Calculated ionisation energy, band gap and electron affinity of films with (010) faces

This table gives ionisation energy, band gap and electron affinity for 13 films with (010) faces. The values are not measured. They were calculated with LDA, using SIESTA. Before these calculations, the structures had been relaxed with r2SCAN, which is a different method.

| crystal | crystal structure | film | ionisation energy (eV) | band gap (eV) | electron affinity (eV) |
|---|---|---|---|---|---|
| ScAlN2(010) | Pna2_1 | 6.8 Å | 4.704 | 2.7 | 2.04 |
| Zn2SiO4(010) | Pbam | 14.0 Å | 5.769 | 2.2 | 3.52 |
| CaC2(010) | C2/c | 8.2 Å | 5.324 | 2.0 | 3.37 |
| AlGa4InN6(010) | Cm | 14.7 Å | 6.249 | 1.8 | 4.43 |
| Cd5HgS6(010) | Cm | 6.3 Å | 5.838 | 1.6 | 4.22 |
| SnPb4S5(010) | Immm | 5.8 Å | 4.514 | 1.4 | 3.15 |
| ZnCdSeS(010) | Pmc2_1 | 21.1 Å | 5.872 | 1.2 | 4.63 |
| Nb2O5(010) | Pmmn | 12.9 Å | 6.024 | 1.2 | 4.79 |
| Na2CuF4(010) | P2_1/c | 4.6 Å | 5.699 | 0.9 | 4.83 |
| Si5Sn(010) | Imm2 | 11.9 Å, H-capped | 4.350 | 0.6 | 3.80 |
| TlAgTe(010) | Pnma | 4.8 Å | 3.940 | 0.5 | 3.47 |
| CdSb(010) | Pbca | 12.4 Å | 4.611 | 0.5 | 4.15 |
| Au2O3(010) | Fdd2 | 9.6 Å | 6.906 | 0.2 | 6.70 |

- The highest ionisation energy in the table belongs to Au2O3(010) (6.906 eV), and the lowest to TlAgTe(010) (3.940 eV).
- Crystals with a higher ionisation energy mostly have a larger electron affinity as well. This is a tendency, not a strict rule.
- ScAlN2(010) and Si5Sn(010) do not follow this tendency. ScAlN2(010) has the higher ionisation energy (4.704 eV against 4.350 eV), but its electron affinity is smaller (2.04 eV against 3.80 eV).